Bulk modulus, Young's modulus and elastic constant C11 of crystals that contain sodium

The table below gives the bulk modulus, Young's modulus and elastic constant C11 of 15 crystals that contain sodium, calculated with PBE in VASP.

| crystal | structure | bulk modulus (GPa) | Young's modulus (GPa) | C11 (GPa) |
|---|---|---|---|---|
| NaI | zinc blende | 11 | 5.7 | 12 |
| KNaAu2 | P4/mmm | 20 | 25.3 | 25 |
| Na2LiSn | P6_3/mmc | 18 | 19.7 | 27 |
| Na3Sb | P6_3/mmc | 20 | 30.1 | 41 |
| Cs2NaGaF6 | Fm-3m | 35 | 43.4 | 49 |
| Na3P | P6_3/mmc | 25 | 36.7 | 49 |
| Cs2NaYF6 | Fm-3m | 31 | 41.5 | 50 |
| Cs2NaCrF6 | Fm-3m | 36 | 44.6 | 51 |
| Na2ClF | P4/mmm | 29 | 45.2 | 54 |
| Na6IBrO2 | P4/mmm | 30 | 50.9 | 58 |
| NaMgSb | P4/nmm | 27 | 39.4 | 62 |
| Rb2NaCrF6 | Fm-3m | 40 | 58.1 | 70 |
| NaLiS | P6_3/mmc | 32 | 53.5 | 81 |
| NaAsSeS | R3m | 45 | 65.7 | 93 |
| NaBiF4 | R-3m | 45 | 58.8 | 102 |

Crystals with a higher Young's modulus tend, on the whole, to have a higher elastic constant C11 as well. Cs2NaCrF6 and NaMgSb illustrate an exception: the Young's modulus of Cs2NaCrF6 (44.6 GPa) is higher than that of NaMgSb (39.4 GPa), but the elastic constant C11 of Cs2NaCrF6 (51 GPa) is lower than that of NaMgSb (62 GPa). In terms of elastic constant C11, NaBiF4 (102 GPa) and NaI (12 GPa) mark the two ends of the range.